For 11 point defects in crystals that contain oxygen, the table gives the gap between filled and empty levels and maximum atomic spin moment as calculated with PBEsol. The calculations were run in CP2K 2026.2. The structures used here come from an earlier relaxation with r2SCAN, not with the method used for these values.

| crystal | crystal structure | defect | gap between filled and empty levels (eV) | max. spin moment of an atom (μB) |
|---|---|---|---|---|
| HfSiO4 | I4_1/amd | Fe-doped, cell of 48 atoms | 0.0 | 3.12 |
| LuYTa2O8 | C2 | 6.25% F | 0.2 | 0.80 |
| Y2TaNbO8 | C2 | N-doped, cell of 24 atoms | 0.6 | 0.75 |
| BaSrTi2O6 | P4mm | 8.33% N | 0.0 | 0.71 |
| MgZnO2 | P3m1 | Cu-doped, cell of 36 atoms | 1.0 | 0.70 |
| Mg2SiO4 | Cmc2_1 | Sb-doped, cell of 42 atoms | 0.1 | 0.56 |
| Al2GaInO6 | Cm | F interstitial, cell of 31 atoms | 0.4 | 0.55 |
| KLiNb2O6 | C2 | Zr-doped, cell of 30 atoms | 0.9 | 0.50 |
| Mg4ZnO5 | R-3m | Ag-doped, cell of 40 atoms | 0.0 | 0.37 |
| AgCNO | R3m | N vacancy, cell of 31 atoms | 0.0 | 0.36 |
| CuAgPO4 | P2_1/c | Ag-on-P antisite, cell of 28 atoms | 0.0 | 0.00 |

Knowing the maximum atomic spin moment of one of these crystals doesn't tell you much about its gap between filled and empty levels. BaSrTi2O6 with 8.33% N and Cu-doped MgZnO2 are a useful pair here: almost the same maximum atomic spin moment (0.71 μB versus 0.70 μB), but a clearly different gap between filled and empty levels (0.0 eV versus 1.0 eV). Fe-doped HfSiO4 has the largest maximum atomic spin moment in the table, 3.12 μB, and the Ag-on-P antisite in CuAgPO4 the smallest, 0.00 μB.